### Band gap and effective hole mass for a set of crystals that contain germanium

This table covers 6 crystals that contain germanium. The columns give band gap and effective hole mass, calculated with PW91 using GPAW. The crystal structures were relaxed beforehand with r2SCAN. The mean atomic mass comes directly from the formula, not from the calculations.

\begin{tabular}{lrrr}
\hline
crystal & mean atomic mass (u) & band gap (eV) & hole mass (mₑ) \\
\hline
GeSn2Te2Se (P3m1) & 107 & 0.38 & 0.309 \\
Ge2Sn6Te2Se5S (Pm) & 96 & 0.79 & 0.804 \\
Ru2Ge3 (P-4c2) & 84 & 0.34 & 0.284 \\
MgGeAs2 (Pna2\_1) & 62 & 0.74 & 0.166 \\
MgGeN2 (Pna2\_1) & 31 & 2.88 & 0.569 \\
SiGeO4 (C2) & 27 & 4.22 & 3.040 \\
\hline
\end{tabular}

SiGeO4 has the largest effective hole mass in the table, at 3.040 mₑ. MgGeAs2 has the smallest, at 0.166 mₑ. The effective hole mass and the band gap tend to rise together. One exception involves GeSn2Te2Se and MgGeAs2. Of the two, GeSn2Te2Se has the larger effective hole mass, 0.309 mₑ to 0.166 mₑ. Its band gap, at 0.38 eV, is smaller than the 0.74 eV of MgGeAs2.

Measured band gaps are usually larger than those from PW91.